Crystals that contain sodium and their density, mean nearest-neighbour distance and formation energy

Below are 7 crystals that contain sodium. Their density, mean nearest-neighbour distance and formation energy were calculated with PBE+SOC. The program was the unnamed code. Unlike the other values, the mean atomic mass is fixed by the formula.

| crystal | structure | density (g/cm³) | mean nearest-neighbour distance (Å) | mean atomic mass (u) | formation energy (eV/atom) |
|---|---|---|---|---|---|
| CsNaTe | P4/nmm | 3.4 | 3.2365 | 94 | −0.733 |
| NaAgTe | P4/nmm | 5.5 | 3.0338 | 86 | −0.540 |
| NaAuTe | P4/nmm | 7.5 | 3.0174 | 116 | −0.410 |
| NaLiTe | P4/nmm | 3.4 | 2.9311 | 53 | −0.998 |
| NaCuTe | P4/nmm | 5.1 | 2.8769 | 71 | −0.462 |
| NaAuCl2 | P3m1 | 4.3 | 2.6096 | 73 | −0.814 |
| NaCuCl2 | P3m1 | 2.7 | 2.4279 | 39 | −1.057 |

The highest formation energy in the table belongs to NaAuTe, at −0.410 eV/atom. The lowest belongs to NaCuCl2, at −1.057 eV/atom. The formation energy and the density tend to rise together. There may be exceptions. An exception is CsNaTe. Its formation energy of −0.733 eV/atom is higher than the −0.814 eV/atom of NaAuCl2. Its density of 3.4 g/cm³ is lower than the 4.3 g/cm³ of NaAuCl2. Look at NaCuTe −0.462 eV/atom, NaAgTe −0.540 eV/atom, NaAuTe −0.410 eV/atom. Going down the group, the formation energy neither rises nor falls throughout.